**Densities of states near the Fermi level of crystals that contain tin**

For 6 crystals that contain tin, the densities of states near the Fermi level were calculated with TPSS in VASP 6.6.1, and the results are collected in the table. The calculations start from structures that had already been relaxed with LDA. The column for mean atomic mass is derived from the formula rather than from the calculations.

```
crystal            DOS within 0.2 eV of the Fermi level (states/eV per atom)  mean atomic mass (u)
Sc4CdSnC2 (P-6m2)                                                      0.650                 54.37
Zr4CdSnC2 (P-6m2)                                                      0.466                 77.50
Ti4CdSnC2 (P-6m2)                                                      0.386                 55.83
PtSn4 (Ccce)                                                           0.336                133.98
Hf4CdSnC2 (P-6m2)                                                      0.333                121.14
Cd4SnTe2S3 (I4mm)                                                      0.169                 91.97
```

As a rule, a higher density of states near the Fermi level goes with a lower mean atomic mass, though the pattern is not strict. The trend does not hold everywhere. Compared with Cd4SnTe2S3, PtSn4 has a higher density of states near the Fermi level (0.336 states/eV per atom against 0.169 states/eV per atom), but its mean atomic mass is higher (133.98 u against 91.97 u). Among these crystals, the density of states near the Fermi level is highest for Sc4CdSnC2 and lowest for Cd4SnTe2S3, at 0.650 states/eV per atom and 0.169 states/eV per atom respectively. No steady trend in density of states near the Fermi level appears in Ti4CdSnC2 0.386 states/eV per atom, Zr4CdSnC2 0.466 states/eV per atom, Hf4CdSnC2 0.333 states/eV per atom, even though only one element moves down its group.